## Computed ionisation energy and band gap for a set of films that contain selenium

Using HSE06 calculations run in the unnamed code, the ionisation energy and band gap were determined for 14 films that contain selenium. The results are shown below. The crystal structures used here had been relaxed beforehand with r2SCAN.

| crystal | crystal structure | film | ionisation energy (eV) | band gap (eV) |
|---|---|---|---|---|
| HfGeSe(100) | P4/nmm | 7.4 Å | 4.60 | 0.173 |
| BiAsSe(110) | Pnma | 7.0 Å | 4.95 | 0.730 |
| BeAg2SnSe4(100) | I-4 | 8.8 Å | 5.43 | 1.756 |
| FeAsSe(010) | P2_1/c | 14.5 Å | 4.77 | 0.362 |
| Zn3Hg2SeS4(11-20) | R3m | 5.9 Å | 6.50 | 2.649 |
| SnPbSe2(11-20) | R-3m | 17.3 Å | 4.66 | 0.976 |
| CuGeAsSe(11-20) | R3m | 7.9 Å | 5.52 | 0.908 |
| Al2CuAsSe2(100) | I-4m2 | 3.9 Å | 5.39 | 1.816 |
| In2CuAsSe2(100) | I-4m2 | 8.4 Å | 5.16 | 0.801 |
| IrSnSe(100) | P2_1/c | 11.8 Å | 4.32 | 0.507 |
| Zn5Te4Se(11-20) | R3m | 8.5 Å | 5.82 | 2.675 |
| Ga2AgAsSe2(100) | I-4m2 | 4.0 Å | 4.86 | 0.939 |
| In2AgAsSe2(100) | I-4m2 | 10.7 Å | 4.80 | 0.200 |
| RuPSe(010) | P2_1/c | 11.8 Å | 5.01 | 0.439 |

The band gap and the ionisation energy broadly rise together. Where the band gap is larger, the ionisation energy is usually higher too. Comparing SnPbSe2(11-20) with RuPSe(010) shows a departure from the tendency: SnPbSe2(11-20) has the larger band gap (0.976 eV versus 0.439 eV) but the lower ionisation energy (4.66 eV versus 5.01 eV). Of the crystals listed, Zn5Te4Se(11-20) has the largest band gap (2.675 eV), while the smallest band gap belongs to HfGeSe(100) (0.173 eV).